Calculated elastic constant C44, volume per atom and Poisson's ratio of crystals that contain germanium

For 16 crystals that contain germanium, the elastic constant C44, volume per atom and Poisson's ratio were obtained from rVV10 calculations in the unnamed code and are collected in the following table. No calculation is involved in the mean atomic mass, which is fixed by the formula of each compound.

```json
[
  {"crystal": "GeTe", "structure": "R3m", "C44 (GPa)": 22.8, "volume per atom (Å³)": 29.4, "Poisson's ratio": 0.24, "mean atomic mass (u)": 100.1},
  {"crystal": "GeBiSbTe4", "structure": "R-3m", "C44 (GPa)": 27.2, "volume per atom (Å³)": 33.2, "Poisson's ratio": 0.24, "mean atomic mass (u)": 130.5},
  {"crystal": "Ge4TeSe3", "structure": "R-3m", "C44 (GPa)": 11.8, "volume per atom (Å³)": 26.6, "Poisson's ratio": 0.25, "mean atomic mass (u)": 81.9},
  {"crystal": "GeSe", "structure": "R3m", "C44 (GPa)": 25.4, "volume per atom (Å³)": 24.7, "Poisson's ratio": 0.25, "mean atomic mass (u)": 75.8},
  {"crystal": "GeS", "structure": "R3m", "C44 (GPa)": 32.3, "volume per atom (Å³)": 21.9, "Poisson's ratio": 0.25, "mean atomic mass (u)": 52.3},
  {"crystal": "Sc4GeTe7", "structure": "P-3m1", "C44 (GPa)": 13.9, "volume per atom (Å³)": 30.3, "Poisson's ratio": 0.26, "mean atomic mass (u)": 95.5},
  {"crystal": "Ge4Se3S", "structure": "R3m", "C44 (GPa)": 27.2, "volume per atom (Å³)": 24.1, "Poisson's ratio": 0.26, "mean atomic mass (u)": 69.9},
  {"crystal": "ScGeSnSbSe5", "structure": "P3m1", "C44 (GPa)": 25.1, "volume per atom (Å³)": 26.2, "Poisson's ratio": 0.27, "mean atomic mass (u)": 83.7},
  {"crystal": "Cr2SiGeTe6", "structure": "R3", "C44 (GPa)": 9.1, "volume per atom (Å³)": 28.7, "Poisson's ratio": 0.27, "mean atomic mass (u)": 97.0},
  {"crystal": "Cr2SiGeS6", "structure": "R3", "C44 (GPa)": 8.4, "volume per atom (Å³)": 19.6, "Poisson's ratio": 0.27, "mean atomic mass (u)": 39.7},
  {"crystal": "Sc3GeSbSe7", "structure": "P3m1", "C44 (GPa)": 13.0, "volume per atom (Å³)": 25.4, "Poisson's ratio": 0.28, "mean atomic mass (u)": 73.5},
  {"crystal": "AlGeTe3", "structure": "P-31m", "C44 (GPa)": 6.3, "volume per atom (Å³)": 30.8, "Poisson's ratio": 0.29, "mean atomic mass (u)": 96.5},
  {"crystal": "GeBiTe3", "structure": "P-31m", "C44 (GPa)": 12.3, "volume per atom (Å³)": 34.9, "Poisson's ratio": 0.29, "mean atomic mass (u)": 132.9},
  {"crystal": "InGeTe3", "structure": "R-3", "C44 (GPa)": 7.6, "volume per atom (Å³)": 32.9, "Poisson's ratio": 0.30, "mean atomic mass (u)": 114.0},
  {"crystal": "Ge3SnI8", "structure": "R-3m", "C44 (GPa)": 6.1, "volume per atom (Å³)": 38.0, "Poisson's ratio": 0.30, "mean atomic mass (u)": 112.6},
  {"crystal": "GaGeTe3", "structure": "P-31m", "C44 (GPa)": 6.7, "volume per atom (Å³)": 31.0, "Poisson's ratio": 0.30, "mean atomic mass (u)": 105.0}
]
```

The elastic constant C44 ranges from 6.1 GPa for Ge3SnI8 to 32.3 GPa for GeS. A tendency for the elastic constant C44 to be lower in crystals whose Poisson's ratio is higher can be seen in the table. This tendency does not hold for ScGeSnSbSe5 and Ge4TeSe3. Although ScGeSnSbSe5 has the higher Poisson's ratio of the two (0.27 against 0.25), its elastic constant C44, 25.1 GPa, is higher than that of Ge4TeSe3, 11.8 GPa. A further exception is found for Ge4Se3S and GeTe. Although the Poisson's ratio of Ge4Se3S is higher (0.26 against 0.24), its elastic constant C44 is higher (27.2 GPa against 22.8 GPa). Down the group, the elastic constant C44 decreases monotonically: GeS 32.3 GPa, GeSe 25.4 GPa, GeTe 22.8 GPa. A mean elastic constant C44 of 22.6 GPa is obtained for the 3 crystals that contain sulfur, and one of 14.4 GPa for the remaining crystals.